Results for crystals of space group P-4m2 that contain antimony: lattice parameter a and density

Here we have 6 crystals of space group P-4m2 that contain antimony. Their lattice parameter a and density were computed with revPBE+D3(BJ), using CP2K 2026.2. The mean atomic mass simply comes from the formula and is not an output of the calculations.

```
crystal  a (Å)  density (g/cm³)  mean atomic mass (u)
AlBSb2    3.96              5.1                  70.3
Ga2SbAs   4.16              5.5                  84.0
GaAlSb2   4.32              5.0                  85.1
InAlSb2   4.46              5.1                  96.3
GaInSb2   4.46              5.6                 107.0
In2SbAs   4.46              5.6                 106.6
```

There is a clear tendency in the table for a larger lattice parameter a to come with a higher mean atomic mass. Averaged over the 3 crystals that contain indium, the lattice parameter a is 4.46 Å, compared with 4.15 Å for the rest.